## Mean nearest-neighbour distance, density and maximum zone-centre phonon frequency without LO shift of crystals that contain selenium

MACE 0.3.16 calculations at the MACE-MPA-0 level supplied the mean nearest-neighbour distance, density and maximum zone-centre phonon frequency without LO shift of the 13 crystals that contain selenium collected here.

| crystal | mean nearest-neighbour distance (Å) | density (g/cm³) | max. phonon at Γ, no LO shift (cm⁻¹) |
|---|---|---|---|
| CdPb6Se7 (R-3m) | 3.06 | 7.77 | 174.7 |
| Cd2Pb3Te4Se (R-3m) | 3.11 | 7.55 | 129.7 |
| Cd2TeSe (P4/mmm) | 2.96 | 6.78 | 122.1 |
| Zr3HfSe8 (P-4m2) | 2.69 | 6.18 | 205.4 |
| La2AlRuSe6 (P4/mmm) | 2.65 | 6.15 | 322.3 |
| LaTiSe2N (I2_12_12_1) | 2.40 | 5.91 | 626.9 |
| In2Se2S (P-6m2) | 2.67 | 5.14 | 333.0 |
| MgZnSe2 (R-3m) | 2.70 | 5.13 | 247.5 |
| Ti2GaCuSe6 (P4/mmm) | 2.65 | 4.91 | 232.9 |
| MgCdSn8Se10 (P3m1) | 2.86 | 4.75 | 240.0 |
| LiInSe2 (I-42d) | 2.58 | 4.31 | 332.9 |
| NaLiMn2Se4 (Pm) | 2.46 | 3.94 | 315.1 |
| Na2Li2SeO (R3m) | 2.33 | 2.46 | 410.4 |

In most rows, mean nearest-neighbour distance and density move together: a larger mean nearest-neighbour distance usually comes with a higher density. MgCdSn8Se10 and La2AlRuSe6 do not fit the pattern. The mean nearest-neighbour distance of MgCdSn8Se10, 2.86 Å, is larger than that of La2AlRuSe6, 2.65 Å, but its density is lower: 4.75 g/cm³ versus 6.15 g/cm³.